Each row of the table is one of 8 point defects in crystals that contain vanadium. The columns give the maximum atomic spin moment, maximum shift of a host atom and gap between filled and empty levels from PBE calculations. VASP 6.6.1 was used for all of them.

```
crystal   crystal structure                                            defect  max. spin moment of an atom (μB)  max. shift of a host atom (Å)  gap between filled and empty levels (eV)
V3Bi3N8                  Pm                  V interstitial, cell of 29 atoms                             0.395                           1.96                                      0.00
LiMgVO4                Cmcm                 Mg interstitial, cell of 29 atoms                             0.886                           1.73                                      0.05
Li4VSbO6                 C2                  O interstitial, cell of 37 atoms                             1.797                           0.93                                      0.15
Hf2VAlO8                I-4        O vacancy (next to 1 Al), cell of 23 atoms                             0.946                           0.71                                      0.16
VInSi2O8              I-4m2        Si vacancy (site 1 of 2), cell of 35 atoms                             0.956                           0.70                                      0.69
Na3VH6O7                 R3                      Na vacancy, cell of 33 atoms                             0.212                           0.40                                      0.00
VF2                P4_2/mnm                  H interstitial, cell of 25 atoms                             2.687                           0.32                                      0.50
Hf2TiVO8                 Pm  V-on-Hf antisite (site 2 of 2), cell of 24 atoms                             0.942                           0.19                                      0.32
```

Crystals with a larger gap between filled and empty levels mostly have a larger maximum atomic spin moment as well. This is a tendency, not a strict rule. One exception is the V-on-Hf antisite in Hf2TiVO8 against the O interstitial in Li4VSbO6. The V-on-Hf antisite in Hf2TiVO8 has the larger gap between filled and empty levels (0.32 eV against 0.15 eV). Yet its maximum atomic spin moment is smaller: 0.942 μB against 1.797 μB.